### Sulfur-doped crystals that contain arsenic: change in volume per atom and distance to the site's neighbours

For 8 sulfur-doped crystals that contain arsenic we calculated the change in volume per atom and distance to the site's neighbours with MACE-MPA-0 in MACE 0.3.16, and the table collects those values.

| crystal | crystal structure | defect | change in volume (%) | mean distance to neighbours (Å) |
|---|---|---|---|---|
| Na4AsBr | I4/mmm | S-doped, cell of 24 atoms | -3.06 | 2.882 |
| Al2AsP | P-4m2 | S-doped, cell of 32 atoms | -1.33 | 2.465 |
| Al8As5P3 | Cm | S-doped, cell of 32 atoms | -1.30 | 2.479 |
| Tl3AsSe3 | R3m | S-doped, cell of 28 atoms | -0.49 | 2.268 |
| FeAs2 | Pnnm | S-doped, cell of 24 atoms | -0.31 | 2.343 |
| In3AsP2 | Pmm2 | S-doped, cell of 24 atoms | 0.05 | 2.677 |
| Ga2AsP | P-4m2 | S-doped, cell of 32 atoms | 0.13 | 2.499 |
| Ga2AsN | R3m | S-doped, cell of 28 atoms | 4.76 | 2.538 |

If you try to match distance to the site's neighbours against change in volume per atom, nothing systematic comes out here. For distance to the site's neighbours, the two ends are S-doped Na4AsBr at 2.882 Å and S-doped Tl3AsSe3 at 2.268 Å.